**Distance to the site's neighbours and maximum gap near the Fermi level for a set of point defects in crystals that contain silicon**

The table below lists the distance to the site's neighbours and maximum gap near the Fermi level of 14 point defects in crystals that contain silicon, calculated with PBEsol in VASP 6.6.1.

| crystal | crystal structure | defect | mean distance to neighbours (Å) | max. gap near the Fermi level (eV) |
|---|---|---|---|---|
| SiO2 | C2/c | Ge-doped, cell of 36 atoms | 1.7308 | 5.287 |
| Si6GeC5 | R3 | P-doped, cell of 48 atoms | 2.1979 | 1.399 |
| Si3SnC4 | P3m1 | Sb-doped, −1.5% biaxial strain in the (0001) plane, cell of 32 atoms | 2.0909 | 0.719 |
| Sr2Si | Pnma | 25% P | 3.3541 | 0.312 |
| SiGeSnN4 | Pm | Bi-doped, cell of 28 atoms | 2.1707 | 0.507 |
| TiSiGe2N4O2 | P1 | 25% C | 1.9134 | 1.500 |
| TiSiC2 | P3m1 | Ta-doped, cell of 48 atoms | 2.0260 | 0.508 |
| MgSiN2 | P3m1 | S-doped, cell of 36 atoms | 2.3118 | 1.236 |
| ZnSiN2 | P3m1 | 11.1% In, −0.75% biaxial strain in the (0001) plane | 2.1392 | 0.858 |
| Si3GeO8 | C2/m | N-doped, cell of 36 atoms | 1.8278 | 3.060 |
| Si4SnC5 | I-4 | B-doped, cell of 40 atoms | 1.9727 | 1.283 |
| SiC | P3m1 | 5% N | 1.9165 | 1.251 |
| Zn2SiSnO6 | P2_1/c | Al-doped, cell of 40 atoms | 1.8976 | 2.224 |
| Si3SnO8 | C2 | Al-doped, cell of 24 atoms | 1.7321 | 3.264 |

The largest distance to the site's neighbours in the table belongs to Sr2Si with 25% P and the smallest distance to the site's neighbours to Ge-doped SiO2. Crystals with a larger maximum gap near the Fermi level tend to have a smaller distance to the site's neighbours. One exception is P-doped Si6GeC5, whose maximum gap near the Fermi level of 1.399 eV is larger than the 0.508 eV of Ta-doped TiSiC2, whilst its distance to the site's neighbours, 2.1979 Å, is larger than 2.0260 Å. If you split the table into the 5 crystals that contain oxygen and the rest, the mean distance to the site's neighbours is 1.8203 Å for the first group and 2.2422 Å for the second.